# Crystals of space group I4/mmm: densities of states near the Fermi level

For 14 crystals of space group I4/mmm, the table gives densities of states near the Fermi level as calculated with r2SCAN in VASP 6.6.1. All structures had first been relaxed, using PBE. The mean atomic mass follows directly from each formula.

| crystal | DOS within 0.2 eV of the Fermi level (states/eV per atom) | mean atomic mass (u) |
|---|---|---|
| Mg2CdSn2S5 | 0.113 | 56 |
| Cd2SnSe3 | 0.138 | 97 |
| Ti4TaC5 | 0.203 | 43 |
| Cd5Te4S | 0.244 | 110 |
| CaCu2Si2 | 0.291 | 45 |
| TaW2Mo2 | 0.332 | 148 |
| BaRu2Bi2 | 0.361 | 151 |
| Hg2MoO4 | 0.382 | 80 |
| Ta2S5 | 0.412 | 75 |
| LuNi2P2C | 0.492 | 61 |
| HfNi2Si2 | 0.492 | 70 |
| Al2CoNi2 | 0.500 | 46 |
| BaMo2As2 | 0.534 | 96 |
| BaNi2As2 | 0.725 | 81 |

No clear link between mean atomic mass and density of states near the Fermi level appears in these data.